The table below lists the density, mean nearest-neighbour distance and formation energy of 11 crystals of space group Amm2, all calculated with r2SCAN in the unnamed plane-wave code.

| crystal | density (g/cm³) | mean nearest-neighbour distance (Å) | formation energy (eV/atom) |
|---|---|---|---|
| Th3Co3SnPb2 | 11.962 | 2.803 | -0.31 |
| GaCuAg5Sn | 9.563 | 2.839 | 0.06 |
| NbGaPb2O6 | 8.682 | 2.030 | -2.06 |
| AlInBi2 | 8.187 | 3.016 | 0.11 |
| Th2Al5Pt | 7.883 | 2.778 | -0.64 |
| Zr2HfNbO8 | 7.265 | 2.051 | -3.42 |
| SrLa4PbO8 | 6.565 | 2.401 | -3.12 |
| RbLuTi2O6 | 6.222 | 1.994 | -3.20 |
| MgZnCd2Te4 | 5.168 | 2.735 | -0.68 |
| Mg6AuSb | 4.415 | 2.859 | -0.20 |
| LiMg14Hf | 2.455 | 3.092 | 0.06 |

The highest density in the table belongs to Th3Co3SnPb2 (11.962 g/cm³), the lowest to LiMg14Hf (2.455 g/cm³). One looks in vain here for a clear link between the mean nearest-neighbour distance and the density.